# Table of density of states near the Fermi level and defect formation energy for a set of point defects in crystals that contain carbon

This report covers 7 point defects in crystals that contain carbon. Their density of states near the Fermi level and defect formation energy were obtained from PBEsol calculations carried out in GPAW and are given in the following table.

\begin{tabular}{lrrrr}
\hline
crystal & crystal structure & defect & DOS within 0.4 eV of the Fermi level (states/eV per atom) & defect formation energy (eV) \\
\hline
LaYB4C4 & P4/m & La-on-Y antisite, cell of 40 atoms & 0.184 & 0.145 \\
Zr2Hf3CN4 & Cm & Zr vacancy (next to 6 N), cell of 29 atoms & 0.221 & 3.138 \\
ScZr2CN2 & P3m1 & Zr vacancy (next to 3 C and 3 N), cell of 23 atoms & 0.248 & 7.436 \\
HfNb3C4 & R-3m & C interstitial, cell of 33 atoms & 0.310 & 4.543 \\
TaC & rock salt & Ta vacancy, cell of 31 atoms & 0.312 & 3.282 \\
Nb3CN2 & P-6m2 & N-on-C antisite, cell of 24 atoms & 0.346 & -2.199 \\
Zr2Hf2C3 & R3m & C vacancy (site 2 of 3), cell of 27 atoms & 0.441 & 2.052 \\
\hline
\end{tabular}

At the upper end of the range, the Zr vacancy in ScZr2CN2 reaches a defect formation energy of 7.436 eV. At the lower end stands the N-on-C antisite in Nb3CN2, with -2.199 eV. The data do not show any evident connection between the defect formation energy and the density of states near the Fermi level. Averaged over the 3 crystals that contain zirconium, the defect formation energy is 4.209 eV. For the remaining crystals the mean is 1.443 eV. The energies listed are for neutral defects, the atoms being exchanged with the pure elements.